# Calculated band gap and mean nearest-neighbour distance for sheets that contain tellurium

For 9 sheets that contain tellurium, band gap and mean nearest-neighbour distance were calculated with PBEsol in Quantum ESPRESSO 7.5, and the table gives the results.

| crystal | band gap (eV) | mean nearest-neighbour distance (Å) |
|---|---|---|
| HfTeS | 0.000 | 2.637 |
| HfTaTe2S2 | 0.000 | 2.589 |
| HfPtTe2S2 | 0.000 | 2.517 |
| Pt2WTe6 | 0.000 | 2.699 |
| SnTe | 0.489 | 2.896 |
| P2Te2Se | 0.574 | 2.685 |
| PbTe | 1.116 | 2.993 |
| BiSbTe2S | 1.138 | 2.914 |
| Pt2SnTeSe3S2 | 1.478 | 2.474 |

SnTe and BiSbTe2S have nearly the same mean nearest-neighbour distance, 2.896 Å and 2.914 Å, but clearly different band gaps, 0.489 eV and 1.138 eV. The table shows no clear tendency connecting mean nearest-neighbour distance with band gap. The 3 crystals that contain hafnium have a mean band gap of 0.000 eV, the others one of 0.799 eV.